**Calculated mean nearest-neighbour distance and surface energy for films that contain aluminium**

Calculations with MACE-MPA-0 in MACE gave the mean nearest-neighbour distance and surface energy of 17 films that contain aluminium, which are collected in the table.

| crystal | crystal structure | film | mean nearest-neighbour distance (Å) | surface energy (J/m²) |
|---|---|---|---|---|
| AlAu2(001) | I4/mmm | 17.5 Å | 2.76 | 1.031 |
| TaNb2Al9(001) | Immm | 11.5 Å | 2.67 | 1.992 |
| Al3Ni(111) | Cu3Au type | 8.9 Å | 2.59 | 0.680 |
| NbAl2Ni(100) | I-4m2 | 9.4 Å | 2.54 | 1.768 |
| Al4Ni(110) | I4/m | 17.3 Å | 2.54 | 0.485 |
| MgAl2Cu(001) | Cmcm | 10.7 Å | 2.53 | 1.168 |
| Al5NiCu2Ag2(010) | Cm | 6.1 Å | 2.52 | 1.115 |
| NbAl3Pt2(110) | Pmc2_1 | 7.4 Å | 2.51 | 1.513 |
| AlCu(10-10) | R-3m | 4.0 Å | 2.49 | 1.056 |
| Al5Cu3Ru2(110) | C2/m | 4.0 Å | 2.47 | 1.714 |
| AlInAsP(11-20) | P3m1 | 8.1 Å | 2.44 | 0.435 |
| Al4GaAs5(100) | Imm2 | 4.0 Å | 2.44 | 0.611 |
| AlInP2(010) | Cm | 6.0 Å | 2.40 | 0.640 |
| AlGaIn4N6(010) | Cm | 10.2 Å | 2.01 | 1.428 |
| AlInCO(11-20) | P3m1 | 8.5 Å | 1.97 | 0.882 |
| AlGaO3(100) | C2/m | 11.5 Å | 1.86 | 0.630 |
| Al2O3(11-20) | R-3 | 4.8 Å | 1.75 | 1.338 |

No clear connection between the mean nearest-neighbour distance and the surface energy is apparent in these data. Although Al4Ni(110) and Al5NiCu2Ag2(010) are close in mean nearest-neighbour distance, at 2.54 Å and 2.52 Å, their surface energy is 0.485 J/m² and 1.115 J/m² respectively.